Calculated distance to the site's neighbours and change in volume per atom for point defects in crystals that contain zirconium

The table lists 14 point defects in crystals that contain zirconium together with their distance to the site's neighbours and change in volume per atom, as calculated with PET-MAD-S 1.6 in UPET 0.3.1.

```
crystal   crystal structure                                                               defect  mean distance to neighbours (Å)  change in volume (%)
ZrTiSi4                F222                                                               25% Hf                            2.745                  −0.4
ZrSi5C6                  R3                                                              16.7% N                            2.006                  −0.2
ZrTaAlC               P-6m2                                                               25% Hf                            2.247                  −0.7
ZrNi                   Cmcm                                                             8.33% Mn                            2.679                   0.0
Zr2Hf3C5               R-3m                                                              6.67% N                            2.353                  −0.6
ZrPt3Si4                 Pm    Nb-doped, −3% biaxial strain in the (001) plane, cell of 32 atoms                            2.730                  −0.6
Zr3HfCN3               P3m1                                            F-doped, cell of 32 atoms                            2.406                   0.2
ZrTi3N4                Cmmm                                                                25% O                            2.268                   0.9
ZrRu              CsCl type                                           Pd-doped, cell of 32 atoms                            2.864                   0.7
ZrCdSb2                P3m1                                                               25% Cu                            2.649                  −3.3
Zr2CN                P4/mmm                                           Sc-doped, cell of 32 atoms                            2.326                  −0.4
ZrN               NiAs type  B-doped, +0.8% biaxial strain in the (0001) plane, cell of 36 atoms                            2.339                   0.2
Zr6FeTe2              P-62m                                           Br-doped, cell of 27 atoms                            2.988                  −1.0
ZrGa3                I4/mmm                                                              3.7% Al                            2.901                  −0.1
```

The distance to the site's neighbours ranges from 2.006 Å for ZrSi5C6 with 16.7% N up to 2.988 Å for Br-doped Zr6FeTe2. Knowing the change in volume per atom of a crystal in this table tells us little about its distance to the site's neighbours.